Listed below are the surface energy and mean nearest-neighbour distance of 16 films with (010) faces. All values were obtained from PBEsol calculations in VASP 6.6.1.

```
crystal	crystal structure	film	surface energy (J/m²)	mean nearest-neighbour distance (Å)
HfSiO4(010)	Cmmm	6.5 Å	1.102	1.826
TaAlO4(010)	Pbcn	11.3 Å	1.346	1.838
MgZn2CdO4(010)	Amm2	7.9 Å	2.437	1.912
CoB(010)	Pnma	9.1 Å	3.479	1.932
ScOF(010)	P2_1/c	10.2 Å	2.046	2.019
Hf3Ti2C5(010)	Immm	4.5 Å	1.999	2.140
Zr2HfCN2(010)	Imm2	9.1 Å	1.662	2.194
Pt2Si(010)	Pnma	5.5 Å	1.820	2.370
TiWSi4(010)	Amm2	6.7 Å	2.032	2.514
FeMo(010)	Cmme	6.3 Å	2.845	2.524
ZrSi(010)	Pnma	3.8 Å	2.113	2.549
HfSi(010)	Pnma	3.8 Å	2.184	2.561
Ga5Sb4As(010)	Cm	6.4 Å	0.590	2.569
NbW3(010)	Cmmm	4.5 Å	3.224	2.593
NbAl2Ru3(010)	Cmmm	19.1 Å	2.421	2.599
In4AuPdSb4(010)	C222	11.8 Å	0.412	2.801
```

Sorting the crystals by mean nearest-neighbour distance does not produce any clear ordering in surface energy. With mean nearest-neighbour distance values of 2.569 Å and 2.599 Å, Ga5Sb4As(010) and NbAl2Ru3(010) are nearly identical in this respect, yet their surface energy values, 0.590 J/m² and 2.421 J/m², differ clearly. The mean nearest-neighbour distance ranges from 1.826 Å for HfSiO4(010) to 2.801 Å for In4AuPdSb4(010).